### Results for crystals that contain gallium: minimum direct gaps

Calculations with B1WC in VASP gave the minimum direct gaps of 11 crystals that contain gallium. These values are collected in the table. The geometries were not relaxed in these runs. They had been relaxed with r2SCAN before. The mean atomic mass is not a calculated result. It follows from the formula.

\begin{tabular}{lrrr}
\hline
crystal & structure & minimum direct gap (eV) & mean atomic mass (u) \\
\hline
InGaZnO4 & R3m & 2.7 & 45 \\
Al2GaAsP2 & I-4m2 & 2.5 & 43 \\
Al5GaP6 & P-4m2 & 2.3 & 33 \\
Al5GaAs6 & P-4m2 & 2.1 & 55 \\
Ga2InP3 & Imm2 & 2.1 & 58 \\
Al3GaRu2 & C2 & 1.9 & 59 \\
AlGa4In3P8 & Pm & 1.7 & 56 \\
Al5GaSb6 & P-4m2 & 1.7 & 78 \\
Al3GaFe2 & C2 & 1.4 & 44 \\
AlGa4In3As8 & Pm & 0.7 & 78 \\
Ga2InSb3 & Imm2 & 0.4 & 103 \\
\hline
\end{tabular}

Crystals with a higher mean atomic mass mostly have a smaller minimum direct gap. Ga2InP3 and Al3GaFe2 break the tendency. With 58 u, the mean atomic mass of Ga2InP3 is higher than the 44 u of Al3GaFe2. Its minimum direct gap, 2.1 eV, is larger than the 1.4 eV of Al3GaFe2.